### Crystals of space group I4/mmm: minimum optical phonon frequency, bulk modulus and elastic constant C11

For 11 crystals of space group I4/mmm, minimum optical phonon frequency, bulk modulus and elastic constant C11 were calculated with MACE-MPA-0 using MACE. The results are given below.

| crystal | min. optical phonon at Γ (cm⁻¹) | bulk modulus (GPa) | C11 (GPa) |
|---|---|---|---|
| Y2InSn5 | 28.2 | 56.9 | 91.89 |
| ZrMn4Al8 | 87.6 | 103.5 | 253.89 |
| Ce2CoO4 | 50.8 | 136.3 | 215.29 |
| Y2PdO4 | −119.2 | 153.3 | 305.32 |
| YSc2InN4 | 150.6 | 184.5 | 341.03 |
| Co8Pt | 119.2 | 209.1 | 378.56 |
| Co4Ni3 | 98.3 | 214.8 | 380.58 |
| TiNb4N5 | 46.1 | 283.4 | 424.93 |
| Ti4TaC5 | 123.8 | 291.3 | 565.82 |
| Hf4TaC5 | 97.9 | 306.3 | 595.14 |
| WSi2 | 243.3 | 311.5 | 536.09 |

Elastic constant C11 and bulk modulus tend to move together here. Crystals with a higher elastic constant C11 mostly show a higher bulk modulus. ZrMn4Al8 and Ce2CoO4 do not follow this tendency. ZrMn4Al8 has the higher elastic constant C11 (253.89 GPa against 215.29 GPa), but its bulk modulus is lower (103.5 GPa against 136.3 GPa). Phonon frequencies below zero in this table are imaginary frequencies. They show that the structure is unstable in this form.